Below are Poisson's ratio and volume per atom of 8 crystals that contain oxygen. All values were calculated with PET-OMat-S in UPET.

```json
[
  {"crystal": "Ba2ZrTiO6", "structure": "P4mm", "Poisson's ratio": 0.237, "volume per atom (Å³)": 14.2},
  {"crystal": "Li2Cr3SeO8", "structure": "R-3m", "Poisson's ratio": 0.255, "volume per atom (Å³)": 10.8},
  {"crystal": "Ni3SeO6", "structure": "R3", "Poisson's ratio": 0.282, "volume per atom (Å³)": 10.1},
  {"crystal": "CsMo2BiO8", "structure": "P-3m1", "Poisson's ratio": 0.284, "volume per atom (Å³)": 23.2},
  {"crystal": "Mg2Re2O7", "structure": "Fd-3m", "Poisson's ratio": 0.299, "volume per atom (Å³)": 11.8},
  {"crystal": "BaZrFe2O6", "structure": "P4/mmm", "Poisson's ratio": 0.335, "volume per atom (Å³)": 12.1},
  {"crystal": "SiSn2O4", "structure": "spinel", "Poisson's ratio": 0.404, "volume per atom (Å³)": 14.3},
  {"crystal": "Ta3MoO6", "structure": "R3", "Poisson's ratio": 0.426, "volume per atom (Å³)": 11.7}
]
```

Of all entries, Ta3MoO6 has the highest Poisson's ratio, 0.426, and Ba2ZrTiO6 the lowest Poisson's ratio, 0.237. In this set, volume per atom does not follow Poisson's ratio in any clear way. For Ni3SeO6 and CsMo2BiO8, Poisson's ratio nearly matches (0.282 vs 0.284), but volume per atom does not (10.1 Å³ vs 23.2 Å³).